Here we report calculated work function and density of states near the Fermi level for 6 films that contain titanium. All values come from optB88-vdW calculations run in VASP. Before the calculations reported here, each structure was relaxed with PBE.

| crystal | crystal structure | film | work function (eV) | DOS within 0.2 eV of the Fermi level (states/eV per atom) |
|---|---|---|---|---|
| ZrTiSi2(100) | Pmn2_1 | 7.5 Å | 3.96 | 0.6 |
| Ti2CN(11-20) | P-3m1 | 9.0 Å | 3.79 | 0.6 |
| TiTaAlC(11-20) | R3m | 7.7 Å | 3.86 | 0.6 |
| TiPdSi2(100) | Pmn2_1 | 5.9 Å | 4.79 | 0.7 |
| HfTiSi2(010) | Pmc2_1 | 10.3 Å | 4.18 | 0.7 |
| Ti2ZnSi(110) | Pmmm | 9.0 Å | 4.70 | 1.1 |

Crystals with a larger work function mostly show a higher density of states near the Fermi level too, although not every pair need follow this. The trend does not hold for TiPdSi2(100) and Ti2ZnSi(110). Although the work function of TiPdSi2(100) is larger (4.79 eV versus 4.70 eV), its density of states near the Fermi level (0.7 states/eV per atom) is lower than that of Ti2ZnSi(110) (1.1 states/eV per atom). At the top end of the work function values sits TiPdSi2(100) with 4.79 eV. At the bottom end is Ti2CN(11-20) with 3.79 eV.